## Distance to the site's neighbours and substitution energy of point defects in crystals that contain nickel

10 point defects in crystals that contain nickel with their distance to the site's neighbours and substitution energy, calculated with PBEsol in VASP.

| crystal | crystal structure | defect | mean distance to neighbours (Å) | substitution energy (eV) |
|---|---|---|---|---|
| NiSb2O4 | P4_2/mbc | Bi-doped, cell of 28 atoms | 2.13 | 0.42 |
| CoNiSi4 | P4/mmm | Mn-doped, cell of 24 atoms | 2.30 | 1.11 |
| CoNi3Si8 | Pmmm | Mn-doped, cell of 24 atoms | 2.30 | 0.34 |
| CaNiH3 | cubic perovskite | Ti-doped, cell of 35 atoms | 2.30 | 1.89 |
| CoNi3Si4 | Pm | Fe-doped, +2% biaxial strain in the (100) plane, cell of 32 atoms | 2.46 | 0.31 |
| NiSe | NiAs type | Co-doped, cell of 32 atoms | 2.46 | 0.16 |
| NiBi | NiAs type | As-doped, cell of 32 atoms | 2.49 | -0.20 |
| TiNiSi4 | R-3m | Ge-doped, cell of 24 atoms | 2.52 | 0.29 |
| TiNiSi2 | P4/mmm | Zr-doped, cell of 32 atoms | 2.69 | 0.31 |
| HfNi5 | F-43m | Pt-doped, cell of 24 atoms | 2.79 | -1.09 |

Distance to the site's neighbours is largest for Pt-doped HfNi5 (2.79 Å) and smallest for Bi-doped NiSb2O4 (2.13 Å). Where distance to the site's neighbours is larger, substitution energy is mostly lower. For Zr-doped TiNiSi2 the distance to the site's neighbours is larger than for Co-doped NiSe (2.69 Å, 2.46 Å), but the substitution energy is higher (0.31 eV, 0.16 eV). Likewise, Ti-doped CaNiH3 has a larger distance to the site's neighbours than Bi-doped NiSb2O4 (2.30 Å against 2.13 Å) but a higher substitution energy (1.89 eV against 0.42 eV).